For 21 crystals of space group Pmm2 that contain nickel, formation energy, density and mean nearest-neighbour distance were calculated with VASP 6.6.1 at the PBE level, and the results are collected below. Unlike the other columns, the mean atomic mass comes from the formula and not from the calculations.

| crystal | formation energy (eV/atom) | mean atomic mass (u) | density (g/cm³) | mean nearest-neighbour distance (Å) |
|---|---|---|---|---|
| CoNi3PdPt3 | −0.06 | 115.83 | 14.3 | 2.6046 |
| Fe2CoNi2Pt3 | −0.17 | 109.16 | 13.8 | 2.5966 |
| Fe3CoNi4Pt4 | −0.15 | 103.46 | 13.3 | 2.5718 |
| NiPdPtRu3 | 0.17 | 110.57 | 13.2 | 2.5688 |
| Ni3Au3Sn2 | −0.02 | 125.55 | 12.7 | 2.6895 |
| Fe3Ni4Pd2Pt3 | −0.12 | 100.03 | 12.5 | 2.5802 |
| NiCu2Pt | −0.06 | 95.22 | 12.4 | 2.5587 |
| FeNi2Pt | −0.15 | 92.08 | 12.2 | 2.5409 |
| ZnNiCuPt | −0.19 | 95.67 | 12.1 | 2.5966 |
| NiAg2PtMo4 | 0.23 | 106.66 | 11.5 | 2.7055 |
| Fe3Ni4Pd4Pt | −0.09 | 85.26 | 10.7 | 2.5848 |
| Ni3Ag2AuSn2 | −0.02 | 103.28 | 10.7 | 2.7102 |
| GaNi6Bi | −0.05 | 78.86 | 10.2 | 2.5353 |
| Zn3Ni3Pb2 | 0.07 | 98.33 | 9.5 | 2.5722 |
| Ni4PtSi2Ge | −0.30 | 69.83 | 9.3 | 2.3777 |
| ZnFeNiAg | 0.15 | 71.95 | 8.7 | 2.5833 |
| ZnGaNi2 | −0.32 | 63.12 | 8.5 | 2.4983 |
| Co2Ni2As3P | −0.31 | 61.37 | 7.4 | 2.3556 |
| FeCoNi2B4 | −0.31 | 34.43 | 7.2 | 1.9546 |
| VNi2Si | −0.32 | 49.10 | 7.0 | 2.4464 |
| Ti2NbNiSi8 | −0.34 | 39.33 | 4.6 | 2.4809 |

Looking across the table, mean atomic mass and mean nearest-neighbour distance tend to rise together, although the trend is not strict. The trend does not hold for NiPdPtRu3 and ZnNiCuPt. Although NiPdPtRu3 has the higher mean atomic mass (110.57 u against 95.67 u), its mean nearest-neighbour distance is smaller: 2.5688 Å against 2.5966 Å. For mean nearest-neighbour distance, the range runs from 1.9546 Å for FeCoNi2B4 up to 2.7102 Å for Ni3Ag2AuSn2.